The entries in the table are the work function and density of states near the Fermi level of 11 films with (010) faces, computed with revPBE in SIESTA. Before these calculations, the structures were relaxed with a different method, PBE.

| crystal | crystal structure | film | work function (eV) | DOS within 0.2 eV of the Fermi level (states/eV per atom) |
|---|---|---|---|---|
| TiRuO4(010) | Cmmm | 10.0 Å | 5.545 | 0.5 |
| Fe3Sb4As2(010) | – | 10 Å, As at the surface | 4.637 | 0.7 |
| Ti2SiTe6(010) | C2/m | 5.4 Å | 4.573 | 0.9 |
| NiPtSiGe(010) | Pmc2_1 | 12.0 Å | 4.415 | 0.5 |
| WSiGe(010) | Pmmn | 4.0 Å | 4.397 | 1.1 |
| TiNbAl4(010) | Amm2 | 3.9 Å | 3.700 | 1.0 |
| Mo2C(010) | Pbcn | 6.1 Å | 3.679 | 0.8 |
| Nb2V2CN3(010) | Cm | 4.6 Å | 3.516 | 0.6 |
| ZrTi7N4(010) | Amm2 | 7.0 Å | 2.792 | 0.9 |
| Ba2Sc2Si2GeSn(010) | – | 8 Å, Sn at the surface | 2.193 | 0.7 |
| Ba2Sc2Si2GePb(010) | – | 8 Å, Pb at the surface | 2.133 | 0.7 |

Although the work function is almost equal for NiPtSiGe(010) (4.415 eV) and WSiGe(010) (4.397 eV), the density of states near the Fermi level differs markedly, 0.5 states/eV per atom against 1.1 states/eV per atom. The density of states near the Fermi level does not follow the work function in any recognisable way here.